# Calculated mean nearest-neighbour distance and formation energy of crystals of space group C2/m

Calculated values of mean nearest-neighbour distance and formation energy are given for 11 crystals of space group C2/m. All calculations were carried out in GPAW at the PBEsol level.

| crystal | mean nearest-neighbour distance (Å) | formation energy (eV/atom) |
|---|---|---|
| InSn | 3.29 | 0.0010 |
| Cd4Te3Se | 2.88 | -0.2998 |
| Cd2Pb3Te2Se3 | 2.88 | -0.4085 |
| Al6Ga | 2.84 | 0.0043 |
| Ge7Se5S2 | 2.71 | -0.2586 |
| CuPt | 2.66 | -0.1019 |
| Cu5PtSn6 | 2.58 | -0.1690 |
| LiAsSe2 | 2.49 | -0.5485 |
| WMo3N4 | 2.15 | -0.5663 |
| Ti5MoC6 | 2.14 | -0.8057 |
| TiO | 2.02 | -2.6328 |

Of all entries, Al6Ga has the highest formation energy, at 0.0043 eV/atom, and TiO the lowest, at -2.6328 eV/atom. For most crystals in the table, a larger mean nearest-neighbour distance is accompanied by a higher formation energy. An exception to this tendency is Cd2Pb3Te2Se3: its mean nearest-neighbour distance is larger than that of CuPt (2.88 Å against 2.66 Å), yet its formation energy is lower (-0.4085 eV/atom against -0.1019 eV/atom). An additional exception is observed when Cd4Te3Se is compared with Cu5PtSn6. The mean nearest-neighbour distance of Cd4Te3Se is larger (2.88 Å against 2.58 Å), whereas its formation energy (-0.2998 eV/atom) is lower than that of Cu5PtSn6 (-0.1690 eV/atom).